Results for crystals of the Cu3Au type that contain thallium: density of states near the Fermi level and lattice parameter a

Calculated quantities: density of states near the Fermi level and lattice parameter a. Set: 6 crystals of the Cu3Au type that contain thallium. Method: PBE. Program: VASP 6.6.1.

```
crystal  DOS within 0.2 eV of the Fermi level (states/eV per atom)  a (Å)
LaTl3                                                         0.59   4.90
CaTl3                                                         0.61   4.90
PrTl3                                                         1.47   4.86
La3Tl                                                         1.49   5.08
Sc3Tl                                                         2.02   4.54
Nd3Tl                                                         3.46   4.99
```

The largest value of density of states near the Fermi level is found for Nd3Tl, the smallest for LaTl3. The two values are 3.46 states/eV per atom and 0.59 states/eV per atom. Sorting the entries by density of states near the Fermi level does not produce any recognizable order in lattice parameter a.